### Calculated longitudinal speed of sound and Debye temperature for crystals that contain copper

The longitudinal speed of sound and Debye temperature shown for these 8 crystals that contain copper come from SevenNet-l3i5 calculations run in SevenNet 0.13.0. The calculations do not establish that each of these crystals can be made, and some exist only on paper.

| crystal | structure | longitudinal speed of sound (km/s) | elastic Debye temperature (K) |
|---|---|---|---|
| Co3Cu2 | C2/m | 6.2 | 439 |
| ZnCuO2 | P4/mmm | 5.9 | 438 |
| Al4CoNi2Cu | Pmmm | 6.1 | 400 |
| LaTa2CuO7 | I-4m2 | 5.0 | 374 |
| CoCu3Pt3 | Imm2 | 4.2 | 225 |
| Co2NiCuSn4 | C2/m | 4.1 | 199 |
| BaCuIrAs2 | I-4m2 | 3.4 | 191 |
| CuAu2Sn3 | R-3c | 3.1 | 153 |

Co3Cu2 has the highest longitudinal speed of sound in the table (6.2 km/s). The lowest belongs to CuAu2Sn3 (3.1 km/s). Crystals with a higher Debye temperature tend to have a higher longitudinal speed of sound, though not in every case. Compared with Al4CoNi2Cu, ZnCuO2 has the higher Debye temperature (438 K against 400 K) and still the lower longitudinal speed of sound (5.9 km/s against 6.1 km/s).